We calculated the densities of states near the Fermi level of 6 crystals of space group P4/mmm that contain oxygen with PBE in GPAW and give the results in the table. All structures used here come from an earlier relaxation with r2SCAN. Unlike the other columns, the mean atomic mass comes from the formula, not from the calculations.

```json
[
  {"crystal": "ZrNbPb2O6", "mean atomic mass (u)": 69, "DOS within 0.2 eV of the Fermi level (states/eV per atom)": 0.34},
  {"crystal": "Sr2TaBiO6", "mean atomic mass (u)": 66, "DOS within 0.2 eV of the Fermi level (states/eV per atom)": 0.10},
  {"crystal": "Ba2TiNbO6", "mean atomic mass (u)": 51, "DOS within 0.2 eV of the Fermi level (states/eV per atom)": 0.23},
  {"crystal": "WMoO6", "mean atomic mass (u)": 47, "DOS within 0.2 eV of the Fermi level (states/eV per atom)": 0.08},
  {"crystal": "K2ZrWO6", "mean atomic mass (u)": 45, "DOS within 0.2 eV of the Fermi level (states/eV per atom)": 0.10},
  {"crystal": "SrAl2PbO6", "mean atomic mass (u)": 44, "DOS within 0.2 eV of the Fermi level (states/eV per atom)": 0.54}
]
```

The density of states near the Fermi level is highest for SrAl2PbO6 (0.54 states/eV per atom) and lowest for WMoO6 (0.08 states/eV per atom). In this table the mean atomic mass and the density of states near the Fermi level show no clear relation.